## Point defects in crystals that contain germanium: change in volume per atom and distance to the site's neighbours

For 7 point defects in crystals that contain germanium, the table reports the change in volume per atom and distance to the site's neighbours. These are calculated values: tblite was used with GFN1-xTB throughout.

| crystal | crystal structure | defect | change in volume (%) | mean distance to neighbours (Å) |
|---|---|---|---|---|
| Si4Ge2SnC3 | Cm | 11.1% B | 1.11 | 1.9879 |
| Ge | diamond | 6.25% Al | 1.09 | 2.4961 |
| SiGe | P-6m2 | Ga-doped, cell of 32 atoms | 1.01 | 2.5113 |
| Si5Ge3 | Cmm2 | 2.5% Ga | 0.44 | 2.5304 |
| SiGe11 | Cm | As-doped, cell of 24 atoms | −0.30 | 2.5693 |
| SiGe2 | C2/m | Sb-doped, +0.5% biaxial strain in the (001) plane, cell of 36 atoms | 0.78 | 2.6444 |
| Ge3Sn | P-6m2 | 12.5% Bi | 0.79 | 2.7183 |

The distance to the site's neighbours ranges from 1.9879 Å for Si4Ge2SnC3 with 11.1% B to 2.7183 Å for Ge3Sn with 12.5% Bi. Looking at the distance to the site's neighbours and the change in volume per atom side by side, one tends to fall as the other rises. Ge3Sn with 12.5% Bi and Si5Ge3 with 2.5% Ga go against this tendency. The distance to the site's neighbours of Ge3Sn with 12.5% Bi (2.7183 Å) is larger than that of Si5Ge3 with 2.5% Ga (2.5304 Å), yet its change in volume per atom (0.79 %) is larger than the change in volume per atom of Si5Ge3 with 2.5% Ga (0.44 %).